The table below gives the band gap and mean nearest-neighbour distance of 16 films that contain aluminium, calculated with r2SCAN in VASP.

```
crystal            crystal structure    film  band gap (eV)  mean nearest-neighbour distance (Å)
TiAl(101)                     P4/mmm   9.2 Å          0.000                               2.7733
AlGa4Sb5(100)                   Imm2   8.7 Å          0.882                               2.6461
NbAl6W(010)                     C2/m   7.7 Å          0.000                               2.6421
TiTaAl3Co(010)                  Amm2   5.5 Å          0.000                               2.5985
AlRu2W(110)                  Heusler  10.7 Å          0.000                               2.5692
Al5Ni(001)                      P2/m  13.1 Å          0.000                               2.5690
Al2Ru(100)                    I4/mmm   9.4 Å          0.000                               2.5484
Al2GaInSb2P2(010)                 Cm   6.2 Å          0.790                               2.4576
AlIn2AsP2(010)                    Cm   6.2 Å          0.895                               2.4313
Al5SbAs3P(11-20)                 R3m   8.1 Å          1.233                               2.4259
AlGaPN(11-20)                   P3m1   8.7 Å          1.051                               1.9953
InAlN2(11-20)                   P3m1   6.6 Å          1.223                               1.9264
ScAl2InN4(11-20)                P3m1   8.3 Å          1.809                               1.9066
ScAlN2(11-20)                   P3m1   5.0 Å          2.085                               1.8894
Al2O3(11-20)                     R3m   6.0 Å          4.826                               1.7722
AlBSbN(11-20)                   P3m1   5.1 Å          0.291                               1.7603
```

On the whole, a larger mean nearest-neighbour distance goes with a smaller band gap. Compare Al5SbAs3P(11-20) with AlBSbN(11-20): the mean nearest-neighbour distance is 2.4259 Å for Al5SbAs3P(11-20) and 1.7603 Å for AlBSbN(11-20), so larger for Al5SbAs3P(11-20), whereas the band gap of Al5SbAs3P(11-20), 1.233 eV, is larger than that of AlBSbN(11-20), 0.291 eV.